### Table of density and mean nearest-neighbour distance for crystals of space group P4/mmm

Please find below the density and mean nearest-neighbour distance of 15 crystals of space group P4/mmm, which I calculated with SevenNet-0 in SevenNet. The mean atomic mass in the table is not a result of the calculations. It follows directly from the formula.

```
crystal     density (g/cm³)  mean atomic mass (u)  mean nearest-neighbour distance (Å)
NaSbS2                 3.98                 52.22                               2.7160
CdGeSe2                6.14                 85.75                               2.8505
Al3FeCo4               6.59                 46.57                               2.4764
TiZnBi2O6              8.43                 62.72                               2.0943
ZrTiC2                 5.73                 40.78                               2.2724
LiAlSn2O6              4.74                 36.73                               2.1587
Na4BrCl3               2.58                 34.78                               3.0552
Mg2ZrHfO6              4.99                 41.43                               2.2042
In6Pt                  8.15                126.29                               2.9372
BaSrPb2O6              7.56                 73.53                               2.3321
MnCo                   8.97                 56.94                               2.4448
LiGe2BiO6              6.92                 45.72                               2.0374
Ba3ZrTi2O9             5.90                 49.53                               2.1913
Rb2Hf2O5               6.64                 67.55                               2.2397
Zr2AuSbO6              7.13                 59.72                               2.2181
```

There is a general tendency for the mean atomic mass to be higher where the density is higher. This does not hold for MnCo and CdGeSe2. The density of MnCo is higher, at 8.97 g/cm³ against 6.14 g/cm³, but its mean atomic mass is lower, at 56.94 u against 85.75 u. The lower density of CdGeSe2 compared with MnCo comes from the space its atoms occupy. Each takes up 23.20 Å³ on average, against 10.54 Å³, and this outweighs their greater mass. Likewise, ZrTiC2 has a higher density than NaSbS2, at 5.73 g/cm³ against 3.98 g/cm³, but a lower mean atomic mass, at 40.78 u against 52.22 u. NaSbS2 is less dense than ZrTiC2 even though its atoms are heavier. The reason is that they take up more room, with a volume per atom of 21.76 Å³ against 11.81 Å³. At 8.97 g/cm³, the density of MnCo is the highest in the table. That of Na4BrCl3, at 2.58 g/cm³, is the lowest.